For 8 films with (010) faces that contain oxygen, the table gives the minimum direct gap, electron affinity and ionisation energy that AM05 calculations in SIESTA yield. Before these calculations, the crystal structures were relaxed with PBEsol.

| crystal | crystal structure | film | minimum direct gap (eV) | electron affinity (eV) | ionisation energy (eV) |
|---|---|---|---|---|---|
| MgSnO2(010) | P2_1/m | 5.3 Å | 1.5 | 2.73 | 4.2 |
| Ba2TaBiO6(010) | C2/m | 12.1 Å | 2.7 | 2.13 | 4.8 |
| ZrO2(010) | Pnma | 3.4 Å | 4.4 | 2.74 | 7.0 |
| TaNbO5(010) | Cm | 3.8 Å | 2.7 | 3.79 | 6.4 |
| Ge2PNO(010) | Cc | 6.2 Å | 1.3 | 4.11 | 5.4 |
| YTaO4(010) | P2/c | 10.8 Å | 4.2 | 3.30 | 7.4 |
| TaAlO4(010) | Pbcn | 5.6 Å | 4.4 | 3.00 | 7.4 |
| VTlO3(010) | Pbcm | 11.0 Å | 2.7 | 3.91 | 6.6 |

Crystals with a higher ionisation energy mostly have a larger minimum direct gap as well. YTaO4(010) runs against this tendency: its ionisation energy is higher than that of ZrO2(010) (7.4 eV against 7.0 eV), yet its minimum direct gap is smaller (4.2 eV against 4.4 eV).